# Results for crystals of space group Cm (shear modulus and maximum zone-centre phonon frequency without LO shift)

For this table I ran UPET 0.3.1 with PET-OMAD-S+D3(BJ) on 8 crystals of space group Cm and took their shear modulus and maximum zone-centre phonon frequency without LO shift from the output.

| crystal | shear modulus (GPa) | max. phonon at Γ, no LO shift (cm⁻¹) |
|---|---|---|
| W2MoTeS5 | 49.9 | 440 |
| AlGaInP3 | 37.2 | 434 |
| AlGaInSb3 | 23.8 | 319 |
| YSc2Al2N5 | 141.4 | 737 |
| AlGaInN3 | 81.0 | 703 |
| AlGaInAs3 | 30.7 | 355 |
| ScB7N8 | 80.2 | 1490 |
| AlB5P3N3 | 65.0 | 1384 |

- ScB7N8 comes out on top in maximum zone-centre phonon frequency without LO shift at 1490 cm⁻¹, while AlGaInSb3 sits at the bottom with 319 cm⁻¹.
- Where the shear modulus is higher, the maximum zone-centre phonon frequency without LO shift is mostly higher as well.
- An exception I noticed is YSc2Al2N5: its shear modulus of 141.4 GPa is above the 80.2 GPa of ScB7N8, but its maximum zone-centre phonon frequency without LO shift, 737 cm⁻¹, is lower than the 1490 cm⁻¹ I get for ScB7N8.
- AlGaInN3 and ScB7N8 have nearly the same shear modulus (81.0 GPa and 80.2 GPa), but their maximum zone-centre phonon frequencies without LO shift differ clearly: 703 cm⁻¹ and 1490 cm⁻¹.
- I averaged the maximum zone-centre phonon frequency without LO shift separately: 1078 cm⁻¹ for the 4 crystals that contain nitrogen, and 387 cm⁻¹ for the rest.

These results don't show which of the crystals can be made. Some of them exist only on paper.